Calculated band gap and minimum optical phonon frequency for crystals that contain oxygen

Here you will find calculated values of the band gap and minimum optical phonon frequency for 7 crystals that contain oxygen. The calculations were done with optB86b-vdW in VASP.

| crystal | band gap (eV) | min. optical phonon at Γ (cm⁻¹) |
|---|---|---|
| TiO2 (I4_1/amd) | 2.0 | 136 |
| TiO2 (rutile) | 1.8 | 72 |
| CO2 (Cmce) | 6.5 | 64 |
| SrCaO4 (I422) | 2.6 | 170 |
| PbO (P4/nmm) | 1.3 | 82 |
| Ca3SnO (Pm-3m) | 0.0 | 115 |
| ZrHfO4 (P-4m2) | 4.3 | 90 |

Of all crystals in the table, CO2 has the largest band gap (6.5 eV) and Ca3SnO the smallest (0.0 eV). Comparing the band gap with the minimum optical phonon frequency across the table, no clear pattern appears.